## Results for films with (100) faces: maximum atomic spin moment and density of states near the Fermi level

The table below lists maximum atomic spin moment and density of states near the Fermi level for 8 films with (100) faces, all calculated with r2SCAN in the unnamed plane-wave code. For the structures, we relied on a prior relaxation with PBEsol.

| crystal | crystal structure | film | max. spin moment of an atom (μB) | DOS within 0.2 eV of the Fermi level (states/eV per atom) |
|---|---|---|---|---|
| LaMnAs(100) | – | 8 Å, La at the surface | 2.6 | 0.77 |
| FeP(100) | Pnma | 5.1 Å | 1.8 | 0.76 |
| Co2Si(100) | Pnma | 7.2 Å | 1.9 | 0.74 |
| AlCoRh2(100) | – | 8 Å, Al at the surface | 2.1 | 0.71 |
| FeNi(100) | C2 | 4.0 Å | 3.1 | 0.68 |
| CaMnBi2(100) | P4/nmm | 6.8 Å | 3.6 | 0.60 |
| Mg3Fe3Br2F10(100) | – | 10 Å, Br at the surface | 3.5 | 0.43 |
| CsCuBrCl2(100) | Cmcm | 14.5 Å | 0.6 | 0.38 |

At one end of the maximum atomic spin moment range we find CaMnBi2(100) with 3.6 μB, and at the other end CsCuBrCl2(100) with 0.6 μB. In this table, the density of states near the Fermi level and the maximum atomic spin moment show no clear relation to each other.